Calculations with PBE+D3(BJ), run in the unnamed plane-wave code, supply the band gap, mean nearest-neighbour distance and energy above the bulk of the 13 single layers that contain sulfur in the table.

| crystal | band gap (eV) | mean nearest-neighbour distance (Å) | energy above the bulk (J/m²) |
|---|---|---|---|
| In3TeSeS | 1.501 | 2.6429 | 0.276 |
| Ga6TeSe3S2 | 1.979 | 2.4411 | 0.297 |
| GeSeS | 0.000 | 2.4718 | 0.359 |
| GeSn2Se5S | 0.478 | 2.5988 | 0.368 |
| Zr2TeSeS2 | 0.000 | 2.6305 | 0.424 |
| HfTeS | 0.000 | 2.6551 | 0.427 |
| TiPS3 | 0.000 | 2.1505 | 0.437 |
| NbIr2BiS8 | 0.207 | 2.4213 | 0.443 |
| Nb2TeS3 | 0.000 | 2.5131 | 0.549 |
| NbS2 | 0.000 | 2.4735 | 0.592 |
| BiSb3Te5S | 0.525 | 2.7739 | 0.604 |
| NbW2Se3S3 | 0.000 | 2.4550 | 0.613 |
| Pt4Se7S | 1.412 | 2.4773 | 0.634 |

We find no clear connection between the energy above the bulk and the band gap among these crystals. In3TeSeS has the lowest energy above the bulk of the set and Pt4Se7S the highest, with 0.276 J/m² and 0.634 J/m². Averaged over the 4 crystals that contain niobium, the energy above the bulk comes to 0.549 J/m², compared with 0.425 J/m² for the rest.